## Crystals of two elements: volume per atom, density and minimum direct gap

We calculated the volume per atom, density and minimum direct gap of 16 crystals of two elements with r2SCAN+rVV10 in the unnamed plane-wave code, and the results are listed below. The mean atomic mass is not a result of the calculations. It follows directly from the formula.

<table>
<tr><th>crystal</th><th>volume per atom (Å³)</th><th>density (g/cm³)</th><th>minimum direct gap (eV)</th><th>mean atomic mass (u)</th></tr>
<tr><td>HC2 (P2_1/c)</td><td>9.39</td><td>1.5</td><td>2.6</td><td>8</td></tr>
<tr><td>ScCl3 (R-3)</td><td>25.54</td><td>2.5</td><td>4.3</td><td>38</td></tr>
<tr><td>CoP2 (P2_1/c)</td><td>12.85</td><td>5.2</td><td>0.6</td><td>40</td></tr>
<tr><td>GaN (P-6m2)</td><td>13.14</td><td>5.3</td><td>2.1</td><td>42</td></tr>
<tr><td>Si2Ge (I-4m2)</td><td>20.78</td><td>3.4</td><td>0.7</td><td>43</td></tr>
<tr><td>GaS (P6_3mc)</td><td>21.56</td><td>3.9</td><td>2.2</td><td>51</td></tr>
<tr><td>Si2Sn (P3m1)</td><td>24.55</td><td>3.9</td><td>0.4</td><td>58</td></tr>
<tr><td>BSb (zinc blende)</td><td>17.93</td><td>6.1</td><td>2.9</td><td>66</td></tr>
<tr><td>CdS (Cmcm)</td><td>21.59</td><td>5.6</td><td>1.6</td><td>72</td></tr>
<tr><td>InS (P6_3/mmc)</td><td>26.43</td><td>4.6</td><td>1.2</td><td>73</td></tr>
<tr><td>MoSe2 (P-6m2)</td><td>21.30</td><td>6.6</td><td>1.5</td><td>85</td></tr>
<tr><td>InSe (R3m)</td><td>29.44</td><td>5.5</td><td>0.8</td><td>97</td></tr>
<tr><td>PbO (P6_3mc)</td><td>20.92</td><td>8.9</td><td>2.2</td><td>112</td></tr>
<tr><td>HfSe2 (P6_3/mmc)</td><td>25.31</td><td>7.4</td><td>1.1</td><td>112</td></tr>
<tr><td>PbS (P4/nmm)</td><td>25.86</td><td>7.7</td><td>1.1</td><td>120</td></tr>
<tr><td>SnI2 (R-3m)</td><td>40.69</td><td>5.1</td><td>2.0</td><td>124</td></tr>
</table>

The density and the mean atomic mass mostly go up together in this table: a higher density usually comes with a higher mean atomic mass. Not all crystals follow this pattern. The density is higher for BSb (6.1 g/cm³) than for SnI2 (5.1 g/cm³), whereas the mean atomic mass of BSb (66 u) is lower than that of SnI2 (124 u). SnI2 has heavier atoms than BSb, but they also take up more room, 40.69 Å³ per atom compared with 17.93 Å³. Density is mean atomic mass over volume per atom, so this larger volume is what makes SnI2 the less dense crystal. Looking down the density column, the largest value belongs to PbO (8.9 g/cm³) and the smallest to HC2 (1.5 g/cm³).